**Calculated defect formation energy, maximum shift of a host atom and outward shift of the neighbours for point defects in crystals that contain antimony**

The defect formation energy, maximum shift of a host atom and outward shift of the neighbours of 7 point defects in crystals that contain antimony were computed at the PBEsol level with VASP. The table below collects the results.

\begin{tabular}{lrrrrr}
\hline
crystal & crystal structure & defect & defect formation energy (eV) & max. shift of a host atom (Å) & mean outward shift of neighbours (Å) \\
\hline
GaB2Sb2As & Imm2 & Ga-on-B antisite, cell of 30 atoms & -0.4 & 0.30 & 0.25 \\
BaCaSb4 & Pm & Ca-on-Sb antisite (site 1 of 4), cell of 24 atoms & -0.1 & 0.30 & 0.02 \\
Al3GaSbAs3 & R3m & As-on-Ga antisite, cell of 32 atoms & 1.6 & 0.18 & 0.12 \\
AlInSbAs & R3m & As vacancy (next to 3 Al and 1 In), cell of 31 atoms & 2.9 & 1.15 & -0.26 \\
In3SbAs2 & Cm & In vacancy (site 5 of 6), cell of 23 atoms & 3.1 & 0.32 & -0.24 \\
Al5GaSb6 & Pm & Sb vacancy (site 5 of 6), cell of 23 atoms & 3.2 & 0.78 & -0.24 \\
Ba2SbI & P3m1 & Sb-on-I antisite, cell of 36 atoms & 3.9 & 0.14 & -0.06 \\
\hline
\end{tabular}

Of all entries, the maximum shift of a host atom of the As vacancy in AlInSbAs was largest (1.15 Å), and that of the Sb-on-I antisite in Ba2SbI was smallest (0.14 Å). As a tendency, the outward shift of the neighbours was smaller for crystals with a larger maximum shift of a host atom. Against this tendency, the outward shift of the neighbours of the Ga-on-B antisite in GaB2Sb2As (0.25 Å) was larger than that of the Sb-on-I antisite in Ba2SbI (-0.06 Å), even though its maximum shift of a host atom was larger (0.30 Å against 0.14 Å). The 3 crystals that contain aluminium had a mean maximum shift of a host atom of 0.70 Å, the others one of 0.27 Å.

Defect energies were given for neutral defects, with atoms exchanged with the pure elements.